## Maximum atomic spin moment and gap between filled and empty levels of point defects in crystals that contain hydrogen

This page collects calculated maximum atomic spin moment and gap between filled and empty levels for 9 point defects in crystals that contain hydrogen. The calculations used HSE06 in VASP 6.6.1. The crystal structures were relaxed beforehand with PBEsol.

```
crystal,crystal structure,defect,max. spin moment of an atom (μB),gap between filled and empty levels (eV)
Li4H8Br3ClO4,Pm,12.5% Ni,0.932,2.88
MgH4C4O4,C2,"H interstitial, cell of 27 atoms",0.379,2.57
MnH2O2,–,"O vacancy, sheet, cell of 34 atoms",4.598,1.75
LiHS,Pmc2_1,25% Mn,4.019,0.52
Ba2H3NO6,P-62m,"K-doped, cell of 24 atoms",0.138,0.18
LiH2N,I-4,"Li vacancy (4-fold site), cell of 31 atoms",0.177,0.00
Mg2OsH6,Fm-3m,"Na-doped, cell of 36 atoms",0.256,0.00
NaLi2H3,P-3m1,"Ca-doped, cell of 54 atoms",0.188,0.00
AlSnHN2,P-6m2,"Al-on-Sn antisite, cell of 30 atoms",0.119,0.00
```

The maximum atomic spin moment tends to follow the gap between filled and empty levels. Higher values of one mostly come with higher values of the other. K-doped Ba2H3NO6 breaks the pattern when set beside Na-doped Mg2OsH6. Its gap between filled and empty levels is larger (0.18 eV against 0.00 eV). Its maximum atomic spin moment, however, is smaller (0.138 μB against 0.256 μB). The mean gap between filled and empty levels is 1.84 eV for the 4 crystals that contain oxygen. It is 0.10 eV for all other entries.